This entry collects mean nearest-neighbour distance and density of states near the Fermi level of 15 crystals of two elements, each obtained with PBEsol in VASP.

```
crystal    structure  mean nearest-neighbour distance (Å)  DOS within 0.2 eV of the Fermi level (states/eV per atom)
RbN3          I4/mcm                                 1.73                                                      1.516
Pd3C            R-3c                                 2.05                                                      0.449
Si2Sn          P-3m1                                 2.45                                                      0.312
FeRu       CsCl type                                 2.52                                                      1.268
TiCr2    cubic Laves                                 2.53                                                      0.545
PtTe        wurtzite                                 2.57                                                      0.778
ScP         P6_3/mmc                                 2.58                                                      0.155
MgNb3          Pm-3n                                 2.69                                                      1.511
GeSn            Amm2                                 2.72                                                      0.385
Ta2W          I4/mmm                                 2.77                                                      0.919
Zr3As       P6_3/mmc                                 2.97                                                      1.056
SrZn2    cubic Laves                                 3.00                                                      0.700
LaHg5         P6/mmm                                 3.03                                                      0.466
Na3Sb           Pmm2                                 3.27                                                      0.227
NaTl3     Cu3Au type                                 3.37                                                      0.512
```

RbN3 has the highest density of states near the Fermi level in the table (1.516 states/eV per atom), and ScP has the lowest density of states near the Fermi level (0.155 states/eV per atom). No clear link between density of states near the Fermi level and mean nearest-neighbour distance appears among these crystals.